The table lists 8 films with (11-20) faces with their surface energy, work function, density of states near the Fermi level and mean nearest-neighbour distance, calculated with PBEsol in the unnamed code.

```
crystal            crystal structure    film  surface energy (J/m²)  work function (eV)  DOS within 0.2 eV of the Fermi level (states/eV per atom)  mean nearest-neighbour distance (Å)
TaGe2(11-20)                  P6_222   6.6 Å                    1.8                 4.3                                                        0.5                               2.6113
HfCu2P2(11-20)                 P-3m1   9.4 Å                    1.4                 4.4                                                        0.2                               2.3279
Si2Ge3C(11-20)                  P3m1   7.4 Å                    1.0                 4.6                                                        0.2                               2.1662
HfTiNbN3(11-20)                 P3m1   9.3 Å                    2.7                 3.3                                                        0.5                               2.0769
Hf2Ti2C3N(11-20)                R-3m   4.7 Å                    3.7                 3.8                                                        0.4                               2.1373
ZrTiC2(11-20)                   R-3m   6.4 Å                    3.4                 3.4                                                        0.2                               2.0568
PdTe(11-20)                NiAs type  12.5 Å                    0.6                 4.7                                                        0.5                               2.7068
Al6NiCuPt2(11-20)               P3m1   8.3 Å                    1.6                 4.8                                                        0.4                               2.4568
```

The highest surface energy in the table is found for Hf2Ti2C3N(11-20) (3.7 J/m²), the lowest for PdTe(11-20) (0.6 J/m²). A larger work function tends to go with a lower surface energy, though not in every case. An exception is Hf2Ti2C3N(11-20): its work function is larger than that of HfTiNbN3(11-20) (3.8 eV against 3.3 eV), yet its surface energy is higher (3.7 J/m² against 2.7 J/m²). Averaged over the 3 crystals that contain titanium, the surface energy is 3.3 J/m². Over the remaining crystals it is 1.3 J/m².